Listed below are 9 crystals of the Cu3Au type together with their Fermi velocity and density of states near the Fermi level, as calculated in Elk at the PBE level. The geometries used here come from an earlier relaxation with PBEsol. Unlike the other columns, the mean atomic mass is fixed by the formula and was not computed.

| crystal | mean atomic mass (u) | mean Fermi velocity (×10⁵ m/s) | DOS within 0.2 eV of the Fermi level (states/eV per atom) |
|---|---|---|---|
| Zn3Ni | 63.7 | 9.234 | 0.35 |
| YIn3 | 108.3 | 7.178 | 0.44 |
| ZrAl3 | 43.0 | 7.174 | 0.45 |
| AgMo3 | 98.9 | 6.377 | 0.60 |
| Cu3Pt | 96.4 | 5.135 | 0.45 |
| TiRh3 | 89.1 | 4.192 | 0.87 |
| YPt3 | 168.5 | 4.085 | 0.68 |
| NiPd3 | 94.5 | 2.664 | 1.73 |
| Cr3Ge | 57.2 | 2.393 | 1.37 |

There is a tendency, rather than a strict rule, for a higher density of states near the Fermi level to accompany a lower Fermi velocity. One case running against this is AgMo3, whose density of states near the Fermi level (0.60 states/eV per atom) exceeds that of Cu3Pt (0.45 states/eV per atom) while its Fermi velocity (6.377 ×10⁵ m/s) is higher than that of Cu3Pt (5.135 ×10⁵ m/s). The highest density of states near the Fermi level in the table belongs to NiPd3, at 1.73 states/eV per atom, and the lowest to Zn3Ni, at 0.35 states/eV per atom.